### Effective electron mass and volume per atom of crystals of three elements, calculated values

For 8 crystals of three elements, the effective electron mass and volume per atom were computed with PBE in the unnamed code. The table shows them.

```
crystal           electron mass (mₑ)  volume per atom (Å³)
GaIn5P6 (Cm)                    0.05                 25.44
ZnCd5Se6 (R3)                   0.06                 28.62
CdPbSe2 (R-3m)                  0.18                 26.64
SiSn3O8 (Pmmm)                  0.19                 11.46
Zr3HfSe8 (P-4m2)                0.52                 24.18
W2TeO9 (Cm)                     0.55                 15.17
LiAgF2 (R-3m)                   1.05                 12.62
ScTaO4 (Cmc2_1)                 2.28                 13.06
```

On the whole, the effective electron mass is smaller where the volume per atom is larger. Compare W2TeO9 with SiSn3O8: volume per atom 15.17 Å³ against 11.46 Å³, effective electron mass 0.55 mₑ against 0.19 mₑ. The volume per atom of W2TeO9 is larger, and still its effective electron mass is larger. The mean volume per atom is 26.48 Å³ for the 3 crystals that contain selenium and 15.55 Å³ for the remainder.

Densities from PBE are usually slightly too low, because its volumes are usually slightly larger than measured.